Here we summarize PET-OMat-S calculations in UPET 0.3.1 of the mean nearest-neighbour distance and density for 12 crystals of space group Cmmm.

```
crystal    mean nearest-neighbour distance (Å)  density (g/cm³)
NbAl                                      2.83            5.870
AlNiCu2                                   2.55            7.283
TaCrSe4                                   2.51            6.707
Ti3Mn                                     2.49            5.356
GdCo2Ni3                                  2.49            9.072
TbCo2Ni3                                  2.48            9.210
Fe3Co2Ni                                  2.46            8.319
Sc2GaInN4                                 2.21            5.933
HfSiN                                     2.13            8.761
TaNbO4                                    2.04            7.684
NaMnF4                                    1.99            3.144
InAsO4                                    1.91            6.080
```

- The density spans from 3.144 g/cm³ for NaMnF4 to 9.210 g/cm³ for TbCo2Ni3.
- Knowing the density of a crystal here tells you little about its mean nearest-neighbour distance.
- If we split the table, the 3 crystals that contain cobalt come to a mean density of 8.867 g/cm³, compared with 6.313 g/cm³ for the remaining ones.
- The crystals NbAl and Sc2GaInN4 have nearly the same density, 5.870 g/cm³ and 5.933 g/cm³, but clearly different values of mean nearest-neighbour distance, 2.83 Å and 2.21 Å.